## Computed maximum zone-centre phonon frequency without LO shift and density of states near the Fermi level for crystals of space group R3m

The table below collects the maximum zone-centre phonon frequency without LO shift and density of states near the Fermi level for 14 crystals of space group R3m, computed with PBEsol in the unnamed code. Mean atomic mass is different: there is no calculation behind it, just the chemical formula.

```
crystal     max. phonon at Γ, no LO shift (cm⁻¹)  mean atomic mass (u)  DOS within 0.2 eV of the Fermi level (states/eV per atom)
Ga3InBSb5                                    525                 94.36                                                        0.1
WMoGe                                        243                117.47                                                        0.6
Cd2BiCl                                      153                117.31                                                        0.2
TiAlCN                                       735                 25.22                                                        0.1
HfAlCN                                       700                 57.87                                                        0.1
ZrAlCN                                       677                 36.06                                                        0.1
AlSbAsN                                      676                 59.42                                                        0.1
Si4C                                         715                 24.87                                                        0.2
TiMoN2                                       607                 42.96                                                        0.5
Ti3CN                                        645                 33.92                                                        0.7
Ga2SbP                                       342                 73.05                                                        0.0
HfVCN                                        684                 63.86                                                        0.4
Li4InAg2Bi                                   331                 70.91                                                        0.3
In5As3N2                                     496                 82.69                                                        0.2
```

Nothing in the table has a maximum zone-centre phonon frequency without LO shift above that of TiAlCN, 735 cm⁻¹, or below that of Cd2BiCl, 153 cm⁻¹. Broadly, crystals with a higher maximum zone-centre phonon frequency without LO shift have a lower mean atomic mass, though not every pair follows this. Take Ga3InBSb5 and Li4InAg2Bi, though. The maximum zone-centre phonon frequency without LO shift of Ga3InBSb5 is higher, 525 cm⁻¹ to 331 cm⁻¹, but its mean atomic mass, at 94.36 u, is higher than the 70.91 u of Li4InAg2Bi. Split the table into the 6 crystals that contain carbon and the others, and the mean maximum zone-centre phonon frequency without LO shift is 693 cm⁻¹ for the first group and 422 cm⁻¹ for the second.